The table below lists the band gap and effective electron mass of 12 crystals that contain oxygen, as calculated with revTPSS in VASP. The crystal structures had been relaxed with PBE before these calculations were made. The column of mean atomic masses was derived from the formulas, not from the calculations.

```json
[
  {"crystal": "Ga2Cd3SnO8", "structure": "Cm", "band gap (eV)": 0.413, "mean atomic mass (u)": 51.67, "electron mass (mₑ)": 0.1},
  {"crystal": "Sr3Zr2HfO9", "structure": "P-3m1", "band gap (eV)": 3.498, "mean atomic mass (u)": 51.19, "electron mass (mₑ)": 0.5},
  {"crystal": "Li2Hf2O5", "structure": "P4/mmm", "band gap (eV)": 1.781, "mean atomic mass (u)": 50.09, "electron mass (mₑ)": 0.5},
  {"crystal": "Sc3TaO7", "structure": "C222_1", "band gap (eV)": 3.501, "mean atomic mass (u)": 38.89, "electron mass (mₑ)": 1.4},
  {"crystal": "NaLaMgMoO6", "structure": "F-43m", "band gap (eV)": 1.956, "mean atomic mass (u)": 37.81, "electron mass (mₑ)": 1.0},
  {"crystal": "Sc2AlGa3In2O12", "structure": "R3", "band gap (eV)": 2.826, "mean atomic mass (u)": 37.38, "electron mass (mₑ)": 0.3},
  {"crystal": "Li2In2SiGe3O12", "structure": "P1", "band gap (eV)": 2.800, "mean atomic mass (u)": 34.07, "electron mass (mₑ)": 0.4},
  {"crystal": "Sc2Al3GaIn2O12", "structure": "R3", "band gap (eV)": 3.327, "mean atomic mass (u)": 33.11, "electron mass (mₑ)": 0.3},
  {"crystal": "YAlO3", "structure": "cubic perovskite", "band gap (eV)": 2.864, "mean atomic mass (u)": 32.78, "electron mass (mₑ)": 0.4},
  {"crystal": "HfSi3O8", "structure": "Cmmm", "band gap (eV)": 3.432, "mean atomic mass (u)": 32.56, "electron mass (mₑ)": 0.7},
  {"crystal": "NaLiZrMoO6", "structure": "R3", "band gap (eV)": 2.554, "mean atomic mass (u)": 31.31, "electron mass (mₑ)": 1.6},
  {"crystal": "Si3SnO8", "structure": "Cmmm", "band gap (eV)": 3.231, "mean atomic mass (u)": 27.58, "electron mass (mₑ)": 0.3}
]
```

The band gap and the mean atomic mass appear to vary independently of each other in this set. The largest band gap in the table is found for Sc3TaO7, at 3.501 eV, and the smallest band gap for Ga2Cd3SnO8, at 0.413 eV. With band gap values of 3.498 eV and 3.501 eV, Sr3Zr2HfO9 and Sc3TaO7 are nearly matched, but the mean atomic mass of Sr3Zr2HfO9 (51.19 u) differs clearly from that of Sc3TaO7 (38.89 u). Whether all of these crystals can actually be made is not shown by calculations of this kind, and some exist only on paper.